## Defect formation energy and outward shift of the neighbours of point defects in crystals that contain indium

This table holds calculated values of the defect formation energy and outward shift of the neighbours for 11 point defects in crystals that contain indium. All calculations used PBEsol and were run in VASP.

```
crystal      crystal structure                                                                  defect  defect formation energy (eV)  mean outward shift of neighbours (Å)
InCuO2                P6_3/mmc                                            Cu vacancy, cell of 31 atoms                          1.25                                 0.079
GaIn3Sb4                   R3m                       In-on-Sb antisite (site 4 of 4), cell of 32 atoms                          1.20                                -0.022
Ga2InN3                   P3m1                               N vacancy (site 3 of 6), cell of 35 atoms                          1.44                                -0.085
AlGa2In3P6                  Pm                              Ga vacancy (site 2 of 2), cell of 23 atoms                          4.39                                -0.198
CsInO2                P6_3/mmc                                             O vacancy, cell of 31 atoms                          4.38                                -0.004
InAgAu            half-Heusler                                     Au-on-Ag antisite, cell of 24 atoms                         -0.09                                 0.009
ScInCu2O4                P-3m1                                            In vacancy, cell of 31 atoms                          6.04                                 0.181
AlGa2InP4                P-4m2                                     Al-on-In antisite, cell of 32 atoms                         -0.82                                -0.130
AlInAsP                    R3m  Al vacancy, −1.5% biaxial strain in the (0001) plane, cell of 27 atoms                          2.46                                -0.583
Ga2InSb2As                P3m1                                     As-on-In antisite, cell of 24 atoms                          1.05                                -0.004
GaIn4Sb3As2                R3m                       In-on-As antisite (site 2 of 2), cell of 30 atoms                          1.58                                 0.079
```

Of all entries, the In vacancy in ScInCu2O4 has the largest outward shift of the neighbours (0.181 Å), while the Al vacancy in AlInAsP has the smallest (-0.583 Å). No clear tendency links the defect formation energy to the outward shift of the neighbours in this table. Averaged over the 3 crystals that contain phosphorus, the outward shift of the neighbours is -0.304 Å. For the rest it is 0.029 Å.

For the defect energies, the defects are taken as neutral and the atoms are exchanged with the pure elements.